Calculated formation energy and elastic constant C11 of crystals of two elements

Each row of the table below is one of 6 crystals of two elements. The columns give the formation energy and elastic constant C11, which we calculated with PBE+D3(BJ) in VASP.

| crystal | structure | formation energy (eV/atom) | C11 (GPa) |
|---|---|---|---|
| InBi | P4/nmm | -0.014 | 68.66 |
| SnS2 | CdI2 type | -0.530 | 125.97 |
| SrH2 | fluorite | -0.573 | 71.90 |
| InS | R3m | -0.587 | 75.99 |
| MgTe | rock salt | -0.839 | 108.78 |
| ZrS2 | P6_3mc | -1.655 | 134.91 |

Next we compared the formation energy with the elastic constant C11. Crystals with a higher formation energy mostly had a lower elastic constant C11, though not in every case. Not all crystals followed this. Compared with InS, SnS2 had a higher formation energy, -0.530 eV/atom against -0.587 eV/atom, and still a higher elastic constant C11, 125.97 GPa against 75.99 GPa. The mean formation energy was -0.924 eV/atom for the 3 crystals that contain sulfur and -0.475 eV/atom for all the others.